The surface energy and mean nearest-neighbour distance of 13 films with (110) faces were calculated with MACE-MPA-0, using MACE 0.3.16, and are collected in the table.

| crystal | crystal structure | film | surface energy (J/m²) | mean nearest-neighbour distance (Å) |
|---|---|---|---|---|
| SnS(110) | Pnma | 7.6 Å | 0.3 | 2.56 |
| FeNi2(110) | Pmmm | 6.0 Å | 2.1 | 2.46 |
| HfSnO4(110) | I4_1md | 7.2 Å | 1.1 | 2.03 |
| Mg2ZnPd(110) | Heusler | 4.6 Å | 0.8 | 2.74 |
| GdYN2(110) | P4/mmm | 9.8 Å | 1.0 | 2.37 |
| FePt(110) | P4/mmm | 5.7 Å | 2.1 | 2.67 |
| Co2Pd(110) | I4/mmm | 3.7 Å | 1.8 | 2.36 |
| Fe5Ni4Pt(110) | Pmmm | 4.2 Å | 1.8 | 2.45 |
| ZnO(110) | rock salt | 7.7 Å | 1.4 | 2.10 |
| TaWMo(110) | I4mm | 6.7 Å | 3.0 | 2.71 |
| MgCdAg2(110) | Heusler | 7.0 Å | 0.7 | 2.90 |
| InP(110) | zinc blende | 22.8 Å | 0.6 | 2.57 |
| Al2CoCu(110) | Cmme | 8.5 Å | 1.5 | 2.45 |

MgCdAg2(110) has the largest mean nearest-neighbour distance in the table (2.90 Å) and HfSnO4(110) the smallest (2.03 Å). Across this table, the mean nearest-neighbour distance gives no clear guide to the surface energy.